**Young's modulus, volume per atom and density in crystals of space group Cm**

Listed here are 16 crystals of space group Cm with their Young's modulus, volume per atom and density, as calculated with PET-OMat-S+D3(BJ) in UPET. I did not calculate the mean atomic mass: it follows from the formula alone.

\begin{tabular}{lrrrr}
\hline
crystal & Young's modulus (GPa) & volume per atom (Å³) & mean atomic mass (u) & density (g/cm³) \\
\hline
Bi4TeSeS4 & 42.91 & 27.4 & 117.1 & 7.1 \\
Sc2Bi2Te3S3 & 59.10 & 26.8 & 98.7 & 6.1 \\
AlGa2In3Se4S2 & 37.30 & 25.9 & 74.2 & 4.8 \\
AlGaIn4As3P3 & 79.99 & 25.1 & 72.8 & 4.8 \\
SbPN2Cl4 & 15.07 & 24.7 & 40.3 & 2.7 \\
Al4In8SbAsP10 & 85.48 & 24.5 & 63.9 & 4.3 \\
WMoTe4 & 82.82 & 24.4 & 131.7 & 9.0 \\
ZnInCuSe3 & 59.15 & 23.8 & 80.1 & 5.6 \\
InBiS3 & 51.02 & 23.5 & 84.0 & 5.9 \\
Ga5As4P & 100.23 & 22.4 & 67.9 & 5.0 \\
AlGa2AsP2 & 114.50 & 21.0 & 50.5 & 4.0 \\
Al3Ga2InP6 & 112.43 & 21.0 & 43.4 & 3.4 \\
AlGa4AsP4 & 119.20 & 20.7 & 50.5 & 4.1 \\
W4TeSe7 & 86.59 & 20.6 & 118.0 & 9.5 \\
W2MoSe3S3 & 89.25 & 18.8 & 88.5 & 7.8 \\
WMoO4 & 146.58 & 11.6 & 57.3 & 8.2 \\
\hline
\end{tabular}

The Young's modulus ranges from 15.07 GPa for SbPN2Cl4 to 146.58 GPa for WMoO4. A larger volume per atom mostly goes with a lower Young's modulus in this table.

Compare Sc2Bi2Te3S3 and SbPN2Cl4. Although the volume per atom of Sc2Bi2Te3S3 (26.8 Å³) is larger than that of SbPN2Cl4 (24.7 Å³), the Young's modulus of Sc2Bi2Te3S3 (59.10 GPa) is higher than that of SbPN2Cl4 (15.07 GPa). AlGaIn4As3P3 and InBiS3 depart from the tendency as well. Although AlGaIn4As3P3 has the larger volume per atom of the two (25.1 Å³ versus 23.5 Å³), its Young's modulus (79.99 GPa) is higher than that of InBiS3 (51.02 GPa). The 3 crystals that contain bismuth have a mean Young's modulus of 51.01 GPa. The others average 86.81 GPa. The volume per atom hardly differs between SbPN2Cl4 (24.7 Å³) and Al4In8SbAsP10 (24.5 Å³), yet the Young's modulus does: 15.07 GPa against 85.48 GPa. Not all of these crystals need be possible to make, and calculations of this kind cannot settle the question. Some exist only on paper.